I calculated the work function and density of states near the Fermi level of 10 films with (100) faces with PW91 in SIESTA, and the results are in the table below. I should mention that the geometries were relaxed with PBEsol before these calculations were done.

```json
[
  {"crystal": "CaGa(100)", "crystal structure": "Cmcm", "film": "7.9 Å", "work function (eV)": 2.25, "DOS within 0.2 eV of the Fermi level (states/eV per atom)": 0.6},
  {"crystal": "Sc3CoC4(100)", "crystal structure": "Immm", "film": "6.8 Å", "work function (eV)": 2.93, "DOS within 0.2 eV of the Fermi level (states/eV per atom)": 0.7},
  {"crystal": "KMnCoAs2(100)", "crystal structure": "I-4m2", "film": "5.7 Å", "work function (eV)": 3.05, "DOS within 0.2 eV of the Fermi level (states/eV per atom)": 0.5},
  {"crystal": "Co6Pd(100)", "crystal structure": "C2/m", "film": "11.7 Å", "work function (eV)": 4.05, "DOS within 0.2 eV of the Fermi level (states/eV per atom)": 1.2},
  {"crystal": "CuAu3Sn4(100)", "crystal structure": "C2/m", "film": "5.4 Å", "work function (eV)": 4.12, "DOS within 0.2 eV of the Fermi level (states/eV per atom)": 0.5},
  {"crystal": "WP2(100)", "crystal structure": "C2/m", "film": "3.7 Å", "work function (eV)": 4.57, "DOS within 0.2 eV of the Fermi level (states/eV per atom)": 0.6},
  {"crystal": "CoPtSi2(100)", "crystal structure": "Pmn2_1", "film": "8.6 Å", "work function (eV)": 4.68, "DOS within 0.2 eV of the Fermi level (states/eV per atom)": 0.5},
  {"crystal": "PtIrSiGe(100)", "crystal structure": "Pmn2_1", "film": "3.6 Å", "work function (eV)": 4.73, "DOS within 0.2 eV of the Fermi level (states/eV per atom)": 0.5},
  {"crystal": "CoNi2Si6(100)", "crystal structure": "Immm", "film": "7.6 Å", "work function (eV)": 4.81, "DOS within 0.2 eV of the Fermi level (states/eV per atom)": 0.3},
  {"crystal": "TiVO4(100)", "crystal structure": "P-42_1m", "film": "4.6 Å", "work function (eV)": 5.10, "DOS within 0.2 eV of the Fermi level (states/eV per atom)": 0.3}
]
```

The work function ranges from 2.25 eV for CaGa(100) to 5.10 eV for TiVO4(100). There is a general tendency for the work function to fall as the density of states near the Fermi level rises, though not in every case. Compare WP2(100) and KMnCoAs2(100): the density of states near the Fermi level is higher for WP2(100) (0.6 states/eV per atom, against 0.5 states/eV per atom), but the work function is larger (4.57 eV, against 3.05 eV).